For 6 crystals of space group P3m1, we compute the band gaps with PBE, using CP2K, and collect the results in the table below. We first relax all structures with r2SCAN and then carry out the calculations on them. We obtain the mean atomic mass from the formula, not from the calculations.

```
crystal,mean atomic mass (u),band gap (eV)
KTiTlF6,45.0,3.700
AlB2PN2,17.9,0.858
GaB2PN2,25.1,0.848
Ti3Al2Mo3C4,44.5,0.000
AlMoN2,37.7,0.000
InB2PN2,32.6,0.000
```

The mean atomic mass does not follow the band gap in any clear way here. Averaged over the 3 crystals that contain aluminium, the band gap is 0.286 eV. For the remaining crystals, the mean is 1.516 eV. Here only one element changes, each time to the one below it in the same group, and the band gap drops every time (AlB2PN2 0.858 eV, GaB2PN2 0.848 eV, InB2PN2 0.000 eV).